Each row of the table is one of 10 boron-doped crystals, with its substitution energy and distance to the site's neighbours as obtained from SevenNet-0 calculations in SevenNet.

```
crystal  crystal structure                                                              defect  substitution energy (eV)  mean distance to neighbours (Å)
HfTiN                 Cmmm                                           B-doped, cell of 24 atoms                      2.72                           2.2876
ZrNbCN              P4/mmm  B-doped, +3.6% biaxial strain in the (001) plane, cell of 32 atoms                     −0.23                           2.3361
Ta6C2N                P312                                           B-doped, cell of 27 atoms                      0.30                           2.2529
TaNbC2               P-6m2                                           B-doped, cell of 32 atoms                     −0.09                           2.3604
C                        –                                    B-doped, sheet, cell of 54 atoms                      0.33                           1.4907
Hf4CN3                R-3m                                           B-doped, cell of 32 atoms                      2.22                           2.3162
TaNb5C6                R32                                           B-doped, cell of 24 atoms                      0.78                           2.2412
Si3N4                I-43d                                           B-doped, cell of 28 atoms                      2.13                           1.6079
Cr23C6               Fm-3m                                           B-doped, cell of 29 atoms                     −0.23                           2.1482
Zr3CN2                C2/m                                           B-doped, cell of 24 atoms                      0.65                           2.3524
```

There is no clear connection here between the substitution energy and the distance to the site's neighbours.